Calculations with vdW-DF-C09 in SIESTA 5.4.2 gave the effective hole mass and band gap of 8 crystals of three elements, which are collected in the table. Before these calculations, the structures were relaxed with PBE, which is not the method used here. Mean atomic masses follow from the formulas alone and are not part of the computed results.

```
crystal,hole mass (mₑ),mean atomic mass (u),band gap (eV)
Ga5As3P2 (I-4m2),0.1,63.53,0.6
Hf3TiS8 (P-4m2),0.3,69.98,0.3
ZrHf3S8 (P-4m2),0.4,73.60,0.6
Sc5Al3N8 (Pm),0.4,26.11,0.4
NbBiO4 (P-4m2),0.7,60.98,0.4
MgZn2O3 (P3m1),0.8,33.84,1.3
ZrSi3O8 (R3m),1.7,25.29,4.6
HfTiO4 (Pmn2_1),2.0,48.39,2.1
```

A larger band gap mostly goes together with a larger effective hole mass in this table. An exception is found in Ga5As3P2 and Sc5Al3N8: the band gap of Ga5As3P2 is larger (0.6 eV against 0.4 eV), but its effective hole mass of 0.1 mₑ is smaller than the 0.4 mₑ of Sc5Al3N8.

Averaged over the 4 crystals that contain oxygen, the band gap is 2.1 eV, against 0.5 eV for the remaining crystals. The largest band gap in the table is that of ZrSi3O8, at 4.6 eV, and the smallest is that of Hf3TiS8, at 0.3 eV.